## Calculated elastic constant C11, minimum optical phonon frequency and Debye temperature of crystals that contain nitrogen

This table gives the elastic constant C11, minimum optical phonon frequency and Debye temperature of 10 crystals that contain nitrogen. The figures were calculated, using PET-OMat-S within UPET.

| crystal | structure | C11 (GPa) | min. optical phonon at Γ (cm⁻¹) | elastic Debye temperature (K) |
|---|---|---|---|---|
| Hf2AlN | P6_3/mmc | 277.2 | 52.92 | 402.6 |
| Y2Sc2InN5 | R3m | 325.4 | 81.73 | 601.2 |
| MgTiIn2N4 | P-6m2 | 219.1 | 84.93 | 408.6 |
| Hf3Si3N8 | R3 | 231.7 | 86.42 | 477.4 |
| TaMoN2 | P6_3/mmc | 628.2 | 108.93 | 672.6 |
| ZrTi4N5 | R-3m | 447.8 | 116.92 | 774.5 |
| HfVN2 | P-6 | 397.3 | 126.19 | 535.5 |
| V3Al2N | P4_132 | 319.4 | 154.44 | 688.7 |
| AlMoN2 | P3m1 | 282.7 | 201.94 | 539.4 |
| TaN | WC type | 644.1 | 501.37 | 570.2 |

As a general trend, a crystal with a higher Debye temperature tends to have a higher elastic constant C11 too. One case running against this is V3Al2N, whose Debye temperature (688.7 K) exceeds that of TaN (570.2 K) while its elastic constant C11 (319.4 GPa) is lower than that of TaN (644.1 GPa). The mean Debye temperature is 471.8 K among the 3 crystals that contain hafnium and 607.9 K among those that do not.